We calculate minimum direct gap, effective hole mass and density for 6 crystals of three elements with r2SCAN+D3(BJ), running the unnamed code, and list the results below. Unlike the other columns, the mean atomic mass is read off the formula rather than computed.

```
crystal,structure,minimum direct gap (eV),mean atomic mass (u),hole mass (mₑ),density (g/cm³)
MoTeSe,R3m,1.379,100.84,1.1,7.35
SiSbTe3,R-3,0.747,106.53,0.7,5.47
TiGeTe6,C2/m,0.505,110.76,0.4,6.20
AlGa2P3,P3m1,2.227,43.23,0.3,3.57
Ga2TeSe,P6_3mc,0.921,86.50,0.3,5.22
Bi4Sb2Te9,C2/m,0.604,148.52,0.2,7.16
```

We see a general tendency for a higher density to go with a higher mean atomic mass. Compare MoTeSe with TiGeTe6: the density of MoTeSe is higher (7.35 g/cm³ against 6.20 g/cm³), and still its mean atomic mass is lower, at 100.84 u against 110.76 u. The larger volume per atom explains why TiGeTe6 is less dense than MoTeSe despite its heavier atoms. The volume per atom is 29.6 Å³ for TiGeTe6 and 22.8 Å³ for MoTeSe, and density equals mean atomic mass over volume per atom. MoTeSe has the highest density in the table, at 7.35 g/cm³, and AlGa2P3 the lowest, at 3.57 g/cm³.